### Mean nearest-neighbour distance and formation energy of crystals that contain zinc

The table lists the mean nearest-neighbour distance and formation energy of 15 crystals that contain zinc, calculated with PBEsol in SIESTA. Unlike the other columns, the mean atomic mass is taken from the formula.

| crystal | structure | mean atomic mass (u) | mean nearest-neighbour distance (Å) | formation energy (eV/atom) |
|---|---|---|---|---|
| ZnPb3 | Fm-3m | 171.7 | 3.2831 | 0.166 |
| KZn2Ga | F-43m | 59.9 | 2.9776 | 0.335 |
| ZnSnS2 | P4/mmm | 62.1 | 2.8763 | -0.245 |
| K4ZnP2 | R-3m | 40.5 | 2.8178 | -0.406 |
| HfTiZnPd | P4mm | 99.5 | 2.7266 | -0.390 |
| Li3ZnSn | R3m | 41.0 | 2.7041 | -0.317 |
| ZnHg4Te4Se | I-4 | 145.7 | 2.6365 | -0.193 |
| TiZn2Pd | Heusler | 71.3 | 2.6242 | -0.396 |
| ZnPd3 | R-3m | 96.2 | 2.6201 | -0.269 |
| ZnCdHg2S4 | P-42m | 88.4 | 2.4240 | -0.517 |
| Mg2ZnO3 | I4/mmm | 27.0 | 2.1122 | -2.431 |
| CaZnCd2O4 | Amm2 | 49.3 | 2.0784 | -1.640 |
| MgZn5O6 | P3m1 | 37.3 | 1.9707 | -1.757 |
| MgZn3O4 | Cm | 35.6 | 1.9693 | -1.855 |
| ZnCdW2O8 | P2 | 56.1 | 1.8946 | -2.102 |

A higher formation energy tends to go with a larger mean nearest-neighbour distance. ZnPd3 and K4ZnP2 are an exception. With -0.269 eV/atom against -0.406 eV/atom, ZnPd3 has the higher formation energy, yet its mean nearest-neighbour distance of 2.6201 Å is smaller than the 2.8178 Å of K4ZnP2. Mean formation energy: -1.957 eV/atom for the 5 crystals that contain oxygen, -0.223 eV/atom for the others. The formation energy ranges from -2.431 eV/atom for Mg2ZnO3 to 0.335 eV/atom for KZn2Ga. Calculations like these leave open whether all the crystals can be made. Some of them exist only on paper.